The table lists the maximum shift of a host atom and defect formation energy of 16 arsenic vacancies, calculated with PBEsol in VASP 6.6.1.

| crystal | crystal structure | defect | max. shift of a host atom (Å) | defect formation energy (eV) |
|---|---|---|---|---|
| GaIn5As2P4 | Cm | As vacancy (next to 4 In), cell of 23 atoms | 0.502 | 2.243 |
| In3SbAsP | Pm | As vacancy (site 2 of 2), cell of 23 atoms | 1.023 | 2.034 |
| SrSn2As2 | R-3m | As vacancy, +1.6% biaxial strain in the (0001) plane, cell of 34 atoms | 0.153 | 2.001 |
| Nb2AsP | Imm2 | As vacancy, −0.75% biaxial strain in the (001) plane, cell of 35 atoms | 0.041 | 3.922 |
| GaIn3AsP3 | R3m | As vacancy, cell of 31 atoms | 0.304 | 2.115 |
| Ga2AsN | R3m | As vacancy, cell of 27 atoms | 0.473 | 0.080 |
| In6As5P | Cm | As vacancy (site 2 of 5), cell of 23 atoms | 0.691 | 2.309 |
| Al2Ga2SbAs3 | R3m | As vacancy (next to 4 Al), cell of 31 atoms | 0.543 | 3.521 |
| AlGa2As3 | P3m1 | As vacancy (next to 4 Ga), cell of 23 atoms | 0.593 | 2.997 |
| Al7As6P | R3m | As vacancy (site 4 of 6), cell of 41 atoms | 0.359 | 3.874 |
| Nb2AsC | P6_3/mmc | As vacancy, cell of 31 atoms | 0.037 | 2.481 |
| Al2GaAs3 | P3m1 | As vacancy (next to 4 Al), cell of 23 atoms | 0.489 | 3.682 |
| Sb3AsSe3 | R3m | As vacancy, cell of 27 atoms | 1.115 | 1.290 |
| Al5GaAs6 | Pmm2 | As vacancy (site 1 of 4), cell of 23 atoms | 0.411 | 3.790 |
| ZnSiAs2 | I-42d | As vacancy, cell of 31 atoms | 0.372 | 2.784 |
| Mg3As2 | P4_2/nmc | As vacancy (site 1 of 3), cell of 39 atoms | 0.262 | 2.029 |

Sorted by defect formation energy, the crystals show no systematic order in maximum shift of a host atom. Of the crystals in the table, 5 contain aluminium. Their mean defect formation energy is 3.573 eV, against 2.117 eV for the remaining crystals.

The defects are neutral, and their energies refer to atoms exchanged with the pure elements.